Calculated Fermi velocity and net spin moment per atom are given for 6 crystals of space group Pmm2. The calculations were done with r2SCAN in the unnamed code. Before these calculations, the structures had been relaxed with PBE. The mean atomic mass was not calculated here. It is given by the chemical formula alone.

```
crystal,mean Fermi velocity (×10⁵ m/s),mean atomic mass (u),net moment per atom (μB)
ScHf2V,2.80,113.2,0.421
ZnCoPdPt,5.86,106.5,0.618
CoNiSn2,3.89,88.8,0.257
ScZr2V,2.85,69.6,0.420
CoNiGe2,4.06,65.7,0.153
CoNiSi2,5.19,43.4,0.120
```

At the top of the range in net spin moment per atom stands ZnCoPdPt, with 0.618 μB. At the bottom stands CoNiSi2, with 0.120 μB. The mean atomic mass and the net spin moment per atom tend to rise together. A higher mean atomic mass is mostly found with a larger net spin moment per atom. Against this tendency, the net spin moment per atom of ScHf2V (0.421 μB) is smaller than that of ZnCoPdPt (0.618 μB), although ScHf2V has a higher mean atomic mass (113.2 u against 106.5 u). Down one group, with all else kept, the net spin moment per atom rises step by step: CoNiSi2 0.120 μB, CoNiGe2 0.153 μB, CoNiSn2 0.257 μB. A mean net spin moment per atom of 0.177 μB is obtained for the 3 crystals that contain nickel. The remaining crystals give 0.486 μB.